Here is a table of 8 point defects in crystals that contain silicon with their gap between filled and empty levels and maximum atomic spin moment, all calculated with LDA in VASP. Before these calculations, the structures had been relaxed with a different method, PBEsol.

| crystal | crystal structure | defect | gap between filled and empty levels (eV) | max. spin moment of an atom (μB) |
|---|---|---|---|---|
| SiO2 | Fddd | Sb-doped, cell of 36 atoms | 0.466 | 0.2 |
| ZnSiO3 | C2/m | O interstitial, cell of 31 atoms | 0.302 | 1.0 |
| SiGeO4 | Cmmm | 6.25% N, +1% biaxial strain in the (001) plane | 0.398 | 0.5 |
| Si3GeO8 | C2 | Si vacancy (site 2 of 2), cell of 23 atoms | 0.913 | 0.8 |
| ScInSi2O7 | C2 | Sb-doped, cell of 33 atoms | 0.000 | 0.2 |
| Hf2SiGeO8 | I-4 | Hf vacancy (site 2 of 2), cell of 23 atoms | 0.000 | 0.0 |
| Si2GeO6 | C2 | Ga-doped, cell of 36 atoms | 0.024 | 0.2 |
| Si5Ge3 | Amm2 | Ge vacancy (site 1 of 2), +4.5% biaxial strain in the (001) plane, cell of 31 atoms | 0.000 | 0.0 |

If you compare gaps between filled and empty levels and maximum atomic spin moments, the crystals with the larger gaps between filled and empty levels mostly also have the larger maximum atomic spin moments. An example that does not fit is Sb-doped SiO2 against the O interstitial in ZnSiO3: 0.466 eV against 0.302 eV in gap between filled and empty levels, but 0.2 μB against 1.0 μB in maximum atomic spin moment, so the maximum atomic spin moment of Sb-doped SiO2 is smaller.